Below are 16 films that contain aluminium with their mean nearest-neighbour distance, surface energy and work function. All values come from PBEsol calculations run in GPAW.

```
crystal,crystal structure,film,mean nearest-neighbour distance (Å),surface energy (J/m²),work function (eV)
AlMoB(001),Cmcm,10.8 Å,2.142,3.06,4.4
Al2CoRu(110),P4/mmm,8.2 Å,2.470,2.47,4.9
MnAl(110),P4/mmm,7.7 Å,2.555,2.19,4.6
Ti3Al(0001),P6_3/mmc,9.2 Å,2.745,2.16,4.3
AlIr(110),CsCl type,10.6 Å,2.544,2.10,5.1
Al3Ni2Pt(010),Cmmm,12.3 Å,2.493,1.77,4.8
Al6CuRu2(100),C2/m,12.5 Å,2.569,1.73,4.0
TiAl3(111),Cu3Au type,4.6 Å,2.731,1.43,4.4
LuAlNiRe(110),F-43m,8.9 Å,2.548,1.39,3.2
AlCu(11-20),R-3m,8.3 Å,2.541,1.36,4.5
AlCuAg(11-20),P3m1,4.2 Å,2.535,1.35,4.5
SrAlGa(11-20),P-6m2,10.9 Å,2.829,1.09,3.7
BaSrAlGa3(11-20),P3m1,6.6 Å,2.827,0.92,3.3
Al2GaAs3(001),Immm,16.8 Å,2.577,0.88,4.7
Al2Ga(100),C2/m,14.1 Å,2.830,0.74,4.2
AlGa(100),C2/m,14.2 Å,2.832,0.70,4.2
```

The surface energy and the mean nearest-neighbour distance tend to move in opposite directions: where the surface energy is higher, the mean nearest-neighbour distance is usually smaller. Ti3Al(0001) goes against this tendency. Its surface energy is higher than that of AlCuAg(11-20) (2.16 J/m² against 1.35 J/m²), yet its mean nearest-neighbour distance is larger (2.745 Å against 2.535 Å). Of all entries, AlMoB(001) reaches the highest surface energy with 3.06 J/m², while AlGa(100) stays at 0.70 J/m², the lowest value listed. Among the 5 crystals that contain gallium, the surface energy averages 0.87 J/m². The other crystals average 1.91 J/m².